# Comparing ionisation energy, electron affinity and band gap across films with (10-10) faces

Below, the table shows the ionisation energy, electron affinity and band gap of 15 films with (10-10) faces, as we calculate them with HSE06 in VASP. Before these calculations, we relax the crystal structures with PBE.

| crystal | crystal structure | film | ionisation energy (eV) | electron affinity (eV) | band gap (eV) |
|---|---|---|---|---|---|
| ScAl3O6(10-10) | P-3m1 | 5.4 Å | 7.555 | 2.92 | 4.634 |
| LiI(10-10) | wurtzite | 7.9 Å | 7.328 | 1.88 | 5.445 |
| BN(10-10) | wurtzite | 6.6 Å | 6.554 | 1.11 | 5.446 |
| CdZnS2(10-10) | P6_3mc | 6.9 Å | 6.408 | 3.90 | 2.511 |
| MgO(10-10) | P6_3/mmc | 18.3 Å | 6.387 | 1.85 | 4.541 |
| CdS(10-10) | P6_3mc | 3.6 Å | 6.369 | 3.49 | 2.883 |
| ZnSe(10-10) | wurtzite | 10.5 Å | 6.316 | 3.62 | 2.698 |
| Al6As5P(10-10) | P31m | 18.1 Å | 5.807 | 3.61 | 2.200 |
| InN(10-10) | wurtzite | 6.2 Å | 5.769 | 4.43 | 1.341 |
| CuI(10-10) | wurtzite | 14.9 Å | 5.660 | 2.88 | 2.783 |
| SiC(10-10) | P6_3mc | 10.7 Å, H-capped | 5.611 | 2.05 | 3.563 |
| PbS(10-10) | P6_3mc | 14.2 Å | 5.141 | 4.02 | 1.122 |
| Sc2GaN3(10-10) | P-3m1 | 10.9 Å | 4.901 | 2.94 | 1.961 |
| InSb(10-10) | wurtzite | 16.2 Å | 4.868 | 4.01 | 0.860 |
| Y2Sc4Al3N9(10-10) | – | 8 Å, Y at the surface | 3.530 | 2.41 | 1.120 |

ScAl3O6(10-10) has the highest ionisation energy in the table (7.555 eV), and Y2Sc4Al3N9(10-10) has the lowest ionisation energy (3.530 eV). As a rule, the table shows a larger band gap for crystals whose ionisation energy is higher. The trend breaks for CdZnS2(10-10) and SiC(10-10). Although the ionisation energy of CdZnS2(10-10) is higher (6.408 eV, compared with 5.611 eV for SiC(10-10)), the band gap of CdZnS2(10-10) is smaller (2.511 eV, compared with 3.563 eV). The same happens with ScAl3O6(10-10) and BN(10-10). ScAl3O6(10-10) has the higher ionisation energy, at 7.555 eV compared with 6.554 eV for BN(10-10), but its band gap is smaller, at 4.634 eV against 5.446 eV. If we split the table, the 4 crystals that contain nitrogen reach a mean ionisation energy of 5.189 eV, and the rest reach 6.132 eV.